Calculations with PBEsol in FLEUR MaX-R8.1 gave the maximum atomic spin moment and maximum gap near the Fermi level listed here for 6 point defects in crystals that contain sodium.

| crystal | crystal structure | defect | max. spin moment of an atom (μB) | max. gap near the Fermi level (eV) |
|---|---|---|---|---|
| NaF | rock salt | Zn-doped, cell of 32 atoms | 0.3 | 4.352 |
| NaScO2 | R-3m | Pb-doped, +4.5% biaxial strain in the (0001) plane, cell of 28 atoms | 0.1 | 3.080 |
| Na2HCl | R-3m | Te-doped, −0.8% biaxial strain in the (0001) plane, cell of 28 atoms | 0.5 | 2.968 |
| NaI | rock salt | 25% Te | 0.5 | 2.905 |
| KNa4Cl5 | Immm | H interstitial, cell of 31 atoms | 0.4 | 1.865 |
| NaRhO2 | R-3m | 25% Mg, −3% biaxial strain in the (0001) plane | 0.7 | 0.253 |

Of all entries, the maximum gap near the Fermi level was largest for Zn-doped NaF (4.352 eV) and smallest for NaRhO2 with 25% Mg (0.253 eV). A larger maximum atomic spin moment tended to go with a smaller maximum gap near the Fermi level. This did not hold for Te-doped Na2HCl and the H interstitial in KNa4Cl5. Te-doped Na2HCl had a larger maximum atomic spin moment (0.5 μB, against 0.4 μB for the H interstitial in KNa4Cl5), and yet its maximum gap near the Fermi level was larger: 2.968 eV against 1.865 eV.